Crystals that contain molybdenum: shear modulus and effective electron mass

We calculated the shear modulus and effective electron mass of 8 crystals that contain molybdenum with r2SCAN+rVV10, using VASP. The results are collected in the table.

```
crystal           shear modulus (GPa)  electron mass (mₑ)
W3MoO8 (P-6m2)                  67.81               0.630
WMoO4 (P-6m2)                   66.28               0.630
W3MoS8 (P-6m2)                  42.54               0.654
MoS2 (P6_3/mmc)                 40.14               0.628
MoSe2 (P6_3/mmc)                34.48               0.580
WMoTe4 (P-6m2)                  30.89               0.478
MoTeSe (R3m)                    29.66               0.599
MoTe2 (P6_3/mmc)                29.63               0.510
```

In most cases, the crystals with the higher shear modulus also showed the larger effective electron mass. An exception to this was found in W3MoO8 compared with W3MoS8: 67.81 GPa against 42.54 GPa for the shear modulus, which is higher for W3MoO8, but 0.630 mₑ against 0.654 mₑ for the effective electron mass, which is smaller for W3MoO8. At the top of the range for shear modulus was W3MoO8 with 67.81 GPa. At the bottom was MoTe2 with 29.63 GPa. The mean shear modulus was 30.06 GPa among the 3 crystals that contain tellurium and 50.25 GPa among the rest. Along MoS2 40.14 GPa, MoSe2 34.48 GPa, MoTe2 29.63 GPa, with one element stepping down its group, each step lowered the shear modulus.